Computed net spin moments per atom of selected crystals that contain tellurium

We calculated the net spin moments per atom of 6 crystals that contain tellurium with LDA, using SIESTA. The results are collected in the table. All structures come from a preceding relaxation carried out with r2SCAN+rVV10. One column, the mean atomic mass, comes from the formula rather than from the calculations.

```
crystal,net moment per atom (μB),mean atomic mass (u)
ReWTe4 (P-3m1),0.00,146.7
ReW3Te4Se4 (P3m1),0.00,130.3
ReWTe4 (P-6m2),0.02,146.7
VTe2 (P6_3mc),0.33,102.0
CrSiTe3 (R-3),0.60,92.6
MnTe2 (P6_3mc),1.00,103.4
```

If one sorts the crystals by mean atomic mass, the net spin moment per atom mostly moves the other way: a higher mean atomic mass tends to come with a smaller net spin moment per atom. Compare ReWTe4 (P-6m2) with ReW3Te4Se4. The mean atomic mass of ReWTe4 (P-6m2) is higher (146.7 u against 130.3 u), while its net spin moment per atom is larger (0.02 μB against 0.00 μB), contrary to the tendency. Two crystals of nearly equal mean atomic mass, VTe2 at 102.0 u and MnTe2 at 103.4 u, have a clearly different net spin moment per atom, namely 0.33 μB and 1.00 μB. Averaged over the 3 crystals that contain rhenium, the net spin moment per atom is 0.01 μB. The remaining crystals give a mean of 0.64 μB.